Calculated surface energy, minimum direct gap, ionisation energy and mean nearest-neighbour distance of films with (010) faces

The table below gives the surface energy, minimum direct gap, ionisation energy and mean nearest-neighbour distance of 12 films with (010) faces, calculated with PBEsol in the unnamed code.

| crystal | crystal structure | film | surface energy (J/m²) | minimum direct gap (eV) | ionisation energy (eV) | mean nearest-neighbour distance (Å) |
|---|---|---|---|---|---|---|
| Na2In3AgS6(010) | C2/m | 5.7 Å | 0.6 | 0.5 | 4.091 | 2.555 |
| AlIn2Cu3O6(010) | C2/m | 9.5 Å | 1.1 | 0.4 | 4.212 | 1.880 |
| ScIn2Cu3O6(010) | C2/m | 14.8 Å | 1.0 | 0.7 | 4.390 | 1.890 |
| Pb2Bi2Te5(010) | Cm | 6.3 Å | 0.2 | 1.1 | 4.709 | 2.938 |
| ScAlIn2N4(010) | Cm | 6.8 Å | 1.5 | 1.4 | 5.014 | 1.954 |
| AlGaIn3As5(010) | Cm | 6.3 Å | 0.7 | 0.5 | 5.038 | 2.510 |
| MgZnCdO3(010) | Cm | 5.0 Å | 1.1 | 1.7 | 5.545 | 1.926 |
| Mg2Zn3Te5(010) | R3m | 4.4 Å | 0.3 | 2.6 | 5.637 | 2.604 |
| Ga3AlN4(010) | Cm | 7.9 Å | 2.0 | 1.9 | 5.823 | 1.875 |
| TaNbO5(010) | P2_1/m | 5.7 Å | 0.7 | 2.6 | 6.201 | 1.864 |
| YNbO4(010) | C2/c | 10.9 Å | 1.3 | 3.4 | 7.109 | 1.926 |
| SnO2(010) | Pbca | 14.5 Å | 1.4 | 1.6 | 8.149 | 2.023 |

The values of minimum direct gap span the interval between AlIn2Cu3O6(010), with 0.4 eV, and YNbO4(010), with 3.4 eV. There is a general tendency for a larger minimum direct gap to be accompanied by a higher ionisation energy. One departure from the tendency involves Mg2Zn3Te5(010) and SnO2(010). Although Mg2Zn3Te5(010) has the larger minimum direct gap of the two, at 2.6 eV against 1.6 eV, its ionisation energy of 5.637 eV is lower than the 8.149 eV of SnO2(010).